# Table of minimum direct gap and ionisation energy for films that contain sulfur

The table below lists the minimum direct gap and ionisation energy of 17 films that contain sulfur, calculated with HSEsol in VASP. All structures were first relaxed with PBE and then used unchanged in the calculations.

```
crystal           crystal structure    film  minimum direct gap (eV)  ionisation energy (eV)
Sn2PbS3(10-10)                P-3m1  14.5 Å                      1.2                   5.200
PdPtS2(100)                    P2/m   9.2 Å                      1.2                   6.241
SnS(110)                       Pnma   9.5 Å                      1.4                   5.601
SnPbTeS(11-20)                  R3m   8.8 Å                      1.5                   4.981
SnPb2SeS2(11-20)               P3m1   8.5 Å                      1.8                   4.870
In2TeS(100)                  Pmn2_1   8.5 Å                      1.8                   5.919
Hg2SeS(11-20)                  P3m1   6.5 Å                      1.9                   6.349
Li2ScBiS4(010)                 C2/m   9.5 Å                      2.0                   5.641
AuPS4(100)                      I-4   6.6 Å                      2.2                   6.923
CdHgSeS(11-20)                 P3m1   6.5 Å                      2.2                   6.419
SnPb4SeS4(100)                 I4mm   4.3 Å                      2.3                   5.290
Zn2SeS(10-10)                P6_3mc   6.8 Å                      2.6                   6.393
Zn3Se2S(10-10)               P6_3mc  10.3 Å                      2.7                   6.394
CaMgS2(10-10)                  R-3m   4.5 Å                      3.1                   5.696
Cd2SeS(11-20)                  P3m1   4.3 Å                      3.1                   6.699
NaYbS2(11-20)                  R-3m   3.9 Å                      4.0                   6.487
MgZnSeS(11-20)                 P3m1   4.1 Å                      4.1                   7.061
```

For CdHgSeS(11-20), the ionisation energy is 6.419 eV and the minimum direct gap 2.2 eV. For NaYbS2(11-20), the figures are 6.487 eV and 4.0 eV, so a similar ionisation energy comes with a clearly different minimum direct gap. On the whole, the minimum direct gap tends to rise with the ionisation energy. For PdPtS2(100) and SnPb4SeS4(100) the pattern is reversed: PdPtS2(100) has the higher ionisation energy (6.241 eV vs 5.290 eV) but the smaller minimum direct gap (1.2 eV vs 2.3 eV). Averaged over the 3 crystals that contain zinc, the minimum direct gap is 3.1 eV. The remaining crystals average 2.1 eV.